Calculated transverse speed of sound, estimated Vickers hardness and band gap for crystals that contain phosphorus

The table lists transverse speed of sound, estimated Vickers hardness and band gap for 11 crystals that contain phosphorus, calculated with PBE in VASP.

```
crystal	structure	transverse speed of sound (km/s)	estimated Vickers hardness (GPa)	band gap (eV)
B3PN2	I-4m2	8.7	38	1.326
Al3GaP2N2	Pm	4.5	10	0.645
Al4As3P	Amm2	3.5	6	1.344
AlGaAsP	I2_12_12_1	3.4	7	1.317
Al4SbAs2P	Pmm2	3.3	6	0.753
Ga4SbP3	P-43m	3.1	7	0.350
Ga3SbP2	Imm2	3.0	6	0.412
Ga2In2AsP3	Cmm2	2.8	6	0.414
Al3In3SbAs3P2	P31m	2.7	5	0.602
In3AsPN	Cm	2.4	5	0.000
AlIn3Sb2P2	Amm2	2.3	4	0.000
```

- Where the transverse speed of sound is higher, the band gap is mostly larger as well.
- Compared with Al3In3SbAs3P2, Ga4SbP3 has the higher transverse speed of sound (3.1 km/s against 2.7 km/s), yet its band gap of 0.350 eV is smaller than the 0.602 eV of Al3In3SbAs3P2.
- The mean band gap is 0.254 eV among the 4 crystals that contain indium and 0.878 eV among the others.

PBE usually gives band gaps below the measured ones.